This table collects the calculated surface energy and mean nearest-neighbour distance of 12 films with (111) faces. SevenNet serves for all calculations, which use SevenNet-0.

\begin{tabular}{lrrrr}
\hline
crystal & crystal structure & film & surface energy (J/m²) & mean nearest-neighbour distance (Å) \\
\hline
LaIn3(111) & Cu3Au type & 5.5 Å & 0.527 & 3.2289 \\
Ir(111) & fcc & 11.1 Å & 2.072 & 2.6848 \\
SrCa3(111) & Cu3Au type & 12.9 Å & 0.200 & 3.9012 \\
InAg3(111) & Cu3Au type & 12.2 Å & 0.562 & 2.9791 \\
In8Ag3Au(111) & Pm-3m & 11.4 Å & 0.379 & 2.8852 \\
NiMo3(111) & Cu3Au type & 8.8 Å & 2.081 & 2.6166 \\
CrAu3(111) & Cu3Au type & 7.0 Å & 0.746 & 2.8767 \\
Pt3O4(111) & Pm-3n & 4.8 Å & 1.029 & 1.9360 \\
LaPd3(111) & Cu3Au type & 12.2 Å & 0.920 & 2.9005 \\
Mg3Pd(111) & Cu3Au type & 12.0 Å & 0.676 & 2.8406 \\
Cu3Au(111) & Cu3Au type & 6.4 Å & 1.093 & 2.6296 \\
Ru(111) & fcc & 8.7 Å & 2.885 & 2.6609 \\
\hline
\end{tabular}

The mean nearest-neighbour distance ranges from 1.9360 Å for Pt3O4(111) to 3.9012 Å for SrCa3(111). The surface energy and the mean nearest-neighbour distance run in opposite directions: where the surface energy is higher, the mean nearest-neighbour distance is usually smaller.

Compared with Pt3O4(111), Ru(111) has a higher surface energy (2.885 J/m² against 1.029 J/m²), yet a larger mean nearest-neighbour distance (2.6609 Å against 1.9360 Å), contrary to the trend. We find a further counterexample in InAg3(111) and In8Ag3Au(111). With 0.562 J/m², InAg3(111) has the higher surface energy, while In8Ag3Au(111) reaches 0.379 J/m². The mean nearest-neighbour distance of InAg3(111), however, is larger, at 2.9791 Å compared with 2.8852 Å for In8Ag3Au(111).